Films with (110) faces and their work function and density of states near the Fermi level

The following table holds calculated work function and density of states near the Fermi level for 8 films with (110) faces. SIESTA 5.4.2 was used with vdW-DF-cx for all of them. The crystal structures were relaxed beforehand with PBEsol.

| crystal | crystal structure | film | work function (eV) | DOS within 0.2 eV of the Fermi level (states/eV per atom) |
|---|---|---|---|---|
| Zn2NiPt(110) | Pmmm | 10.7 Å | 4.6 | 0.38 |
| BeNi(110) | CsCl type | 9.1 Å | 5.2 | 0.43 |
| Al2RhRu(110) | – | 10 Å, Al at the surface | 4.7 | 0.58 |
| LaBi2(110) | Cmce | 9.2 Å | 3.1 | 0.71 |
| TiAlCo2(110) | P4/mmm | 4.1 Å | 4.3 | 0.84 |
| Al2FeIr(110) | Heusler | 8.3 Å | 4.7 | 0.90 |
| MnGaCo2(110) | Heusler | 8.0 Å | 4.6 | 1.02 |
| MnAlFe2(110) | Heusler | 6.0 Å | 4.7 | 1.65 |

Sort the crystals by work function. The density of states near the Fermi level then follows no clear trend. The largest work function in the table belongs to BeNi(110), at 5.2 eV. The smallest belongs to LaBi2(110), at 3.1 eV.